The following entries cover 11 crystals of three elements. Their elastic constant C11, shear modulus, elastic constant C44 and mean nearest-neighbour distance are calculated values, obtained with PBEsol in VASP 6.6.1.

| crystal | structure | C11 (GPa) | shear modulus (GPa) | C44 (GPa) | mean nearest-neighbour distance (Å) |
|---|---|---|---|---|---|
| Si2GeC3 | I-4m2 | 475 | 173.5 | 222.8 | 1.90 |
| Ti3Al2W | P4/mmm | 204 | 66.2 | 89.8 | 2.72 |
| ZrPtSn | half-Heusler | 228 | 69.0 | 76.2 | 2.74 |
| LiNbO2 | P6_3/mmc | 446 | 110.0 | 64.8 | 2.11 |
| ThAl8Pd4 | I4/mmm | 260 | 74.9 | 64.4 | 2.66 |
| Y3SnC | Pm-3m | 196 | 67.5 | 60.0 | 2.62 |
| ZnTlF3 | cubic perovskite | 128 | 32.1 | 32.3 | 2.23 |
| SrAuSb | P6_3/mmc | 138 | 31.0 | 24.0 | 2.96 |
| KSnBi | P6_3mc | 43 | 12.3 | 12.6 | 3.19 |
| LiHF2 | R-3m | 73 | 19.5 | 6.9 | 1.36 |
| KLiO | I4/mmm | 44 | 9.8 | 5.1 | 2.09 |

Within this set, knowing the mean nearest-neighbour distance of a crystal says little about its elastic constant C11. Of the crystals listed, KSnBi has the largest mean nearest-neighbour distance, at 3.19 Å, and LiHF2 the smallest, at 1.36 Å.